Computed band gap, volume per atom and formation energy of crystals that contain barium

For 14 crystals that contain barium, band gap, volume per atom and formation energy were calculated with PW91 in VASP 6.6.1 and are given in the table. The mean atomic mass needed no calculation beyond the formula.

| crystal | structure | mean atomic mass (u) | band gap (eV) | volume per atom (Å³) | formation energy (eV/atom) |
|---|---|---|---|---|---|
| Ba2TiSiO6 | Fm-3m | 44.7 | 2.2 | 12.0 | -2.95 |
| BaCaRu2O6 | Fm-3m | 47.6 | 0.0 | 12.6 | -1.80 |
| BaTiO3 | P4mm | 46.6 | 1.8 | 13.3 | -3.21 |
| BaTiO3 | Amm2 | 46.6 | 2.2 | 13.3 | -3.21 |
| BaSrTiSnO6 | Pmmm | 48.8 | 2.4 | 13.5 | -2.73 |
| BaCaHf2O6 | P4/mmm | 63.0 | 3.6 | 14.3 | -3.42 |
| BaHf2SnO6 | P4/mmm | 70.9 | 3.1 | 14.5 | -3.00 |
| BaHf2PbO6 | P4/mmm | 79.8 | 3.4 | 14.5 | -3.06 |
| Ba2ZrHfO6 | Fm-3m | 64.0 | 3.3 | 15.0 | -3.43 |
| Ba3SrTa2O9 | P-3m1 | 67.0 | 3.5 | 16.0 | -3.10 |
| Ba3SrNb2O9 | P-3m1 | 55.3 | 3.0 | 16.1 | -3.03 |
| BaGeCO | P3m1 | 59.5 | 0.4 | 18.1 | -0.61 |
| BaTiCO | P3m1 | 53.3 | 1.3 | 18.8 | -1.22 |
| BaSnCO | P3m1 | 71.0 | 0.0 | 21.1 | -0.68 |

Of the crystals listed, BaGeCO had the highest formation energy, -0.61 eV/atom, and Ba2ZrHfO6 the lowest formation energy, -3.43 eV/atom. On the whole, a higher formation energy went with a smaller band gap in this table. BaHf2SnO6 and BaTiO3 (P4mm) did not fit the tendency. BaHf2SnO6 had the higher formation energy, -3.00 eV/atom against -3.21 eV/atom, and still the larger band gap, 3.1 eV against 1.8 eV. The 3 crystals that contain carbon had a mean formation energy of -0.84 eV/atom, the others one of -2.99 eV/atom.